This table covers 8 crystals of space group C2. The bulk modulus and shear modulus shown for each were computed with MACE-MPA-0, and the runs were done in MACE.

```
crystal       bulk modulus (GPa)  shear modulus (GPa)
Ti3Al4W9                     228                108.4
Si3Ge5Sn2C10                 175                102.2
Li4ZrHfO6                    104                 65.3
ZrHf5O2                      171                 62.0
Li4Al3GaO8                    90                 51.2
Y3Ta2Al3O14                  109                 41.7
NiCu4Sn                      126                 39.7
AuPdSn4Bi4                    26                  9.6
```

The bulk modulus spans from 26 GPa for AuPdSn4Bi4 to 228 GPa for Ti3Al4W9. There is a tendency for the shear modulus and the bulk modulus to rise together, so a higher shear modulus usually comes with a higher bulk modulus. The trend does not hold for Li4ZrHfO6 and NiCu4Sn. With 65.3 GPa against 39.7 GPa, Li4ZrHfO6 has the higher shear modulus, and still its bulk modulus, at 104 GPa, is lower than that of NiCu4Sn, at 126 GPa.